Collected here are the electron affinity, minimum direct gap and ionisation energy of 10 films with (100) faces that contain sulfur. None of the values is taken from experiment, since each was obtained in a PBE calculation with CP2K 2026.2. All calculations start from crystal structures that had been relaxed beforehand with PBEsol.

```
crystal           crystal structure                    film  electron affinity (eV)  minimum direct gap (eV)  ionisation energy (eV)
Hg5TeSe2S2(100)                Imm2                   8.7 Å                     4.6                     0.48                   5.103
TiAg4S4(100)                  I-42m                   8.8 Å                     4.8                     0.68                   5.323
Pb6SeS5(100)                   C2/m                  12.6 Å                     3.4                     0.98                   4.360
ScBS3(100)                    I-4m2                   3.4 Å                     4.5                     1.07                   5.585
LiCuS2(100)                    Pnnm                   5.8 Å                     5.5                     1.28                   6.480
CsTlP2S6(100)                  Imm2                  14.2 Å                     3.8                     1.63                   5.482
Pb5Se3S2(100)                I4/mmm                   4.3 Å                     3.2                     1.68                   4.720
Cd2PbS3(100)                   Imm2                   8.4 Å                     3.2                     1.85                   4.999
Ag2S(100)                      Cmcm                   4.6 Å                     3.6                     2.16                   5.611
Zr5Ti5S2O18(100)                  –  10 Å, S at the surface                     5.0                     2.34                   7.299
```

The 3 crystals that contain lead have a mean electron affinity of 3.3 eV, while the remaining crystals average 4.5 eV. The electron affinity and the ionisation energy broadly rise together: crystals whose electron affinity is larger usually also have a higher ionisation energy. One pair that departs from this trend is Hg5TeSe2S2(100) and Ag2S(100). Although the electron affinity of Hg5TeSe2S2(100) is larger (4.6 eV compared with 3.6 eV), its ionisation energy of 5.103 eV is lower than the 5.611 eV found for Ag2S(100). In the results for TiAg4S4(100) and ScBS3(100), the expected ordering is broken once more, as the ionisation energy of TiAg4S4(100), 5.323 eV, is lower than the 5.585 eV of ScBS3(100), even though TiAg4S4(100) has the larger electron affinity, with 4.8 eV compared with 4.5 eV.